**Calculated minimum optical phonon frequency, maximum zone-centre phonon frequency without LO shift, volume per atom and density of states near the Fermi level for crystals of three elements**

The table below lists the minimum optical phonon frequency, maximum zone-centre phonon frequency without LO shift, volume per atom and density of states near the Fermi level of 7 crystals of three elements, calculated with PBEsol in VASP 6.6.1.

| crystal | structure | min. optical phonon at Γ (cm⁻¹) | max. phonon at Γ, no LO shift (cm⁻¹) | volume per atom (Å³) | DOS within 0.2 eV of the Fermi level (states/eV per atom) |
|---|---|---|---|---|---|
| Zr2HfC3 | I4/mmm | 152.0 | 603.6 | 12.56 | 0.1 |
| Ag2AuSn | P-3m1 | 43.4 | 162.9 | 18.76 | 0.3 |
| TiTaMo2 | Cmm2 | 90.3 | 234.8 | 16.03 | 1.1 |
| InH2F | P4/mmm | 68.4 | 1639.2 | 15.18 | 0.1 |
| RbHgBr3 | cubic perovskite | 14.0 | 155.6 | 33.67 | 0.2 |
| Zn2NiAu | Heusler | 115.2 | 188.7 | 13.49 | 0.4 |
| HfTaB2 | P4/mmm | 139.5 | 646.0 | 12.67 | 0.3 |

- There was a general trend in the table for the volume per atom to be smaller when the minimum optical phonon frequency was higher.
- The trend did not hold for TiTaMo2 and InH2F: TiTaMo2 had the higher minimum optical phonon frequency (90.3 cm⁻¹, against 68.4 cm⁻¹ for InH2F), but its volume per atom, 16.03 Å³, was larger than that of InH2F, 15.18 Å³.
- The volume per atom was largest for RbHgBr3 (33.67 Å³) and smallest for Zr2HfC3 (12.56 Å³).